# Table of lattice parameter a and minimum optical phonon frequency for crystals of space group Pnnm that contain platinum

I calculated the lattice parameter a and minimum optical phonon frequency of 6 crystals of space group Pnnm that contain platinum with PET-OMat-S, using UPET, and put the results in the table below.

| crystal | a (Å) | min. optical phonon at Γ (cm⁻¹) |
|---|---|---|
| CuPtGe2 | 5.1327 | 46.8 |
| PtAs2 | 4.8632 | 88.7 |
| CuPtSn2 | 5.1847 | 45.3 |
| Ag3Pt | 4.9775 | 45.9 |
| Pt2B | 4.2793 | 73.4 |
| PtO2 | 4.5371 | 170.8 |

- The minimum optical phonon frequency and the lattice parameter a run against each other fairly well: a higher minimum optical phonon frequency mostly means a smaller lattice parameter a, with some exceptions.
- One case that doesn't fit is CuPtGe2 compared with Ag3Pt. The minimum optical phonon frequency of CuPtGe2 is 46.8 cm⁻¹ and that of Ag3Pt is 45.9 cm⁻¹, but the lattice parameter a of CuPtGe2 (5.1327 Å) is larger than the 4.9775 Å of Ag3Pt.
- The lattice parameter a ranges from 4.2793 Å for Pt2B up to 5.1847 Å for CuPtSn2.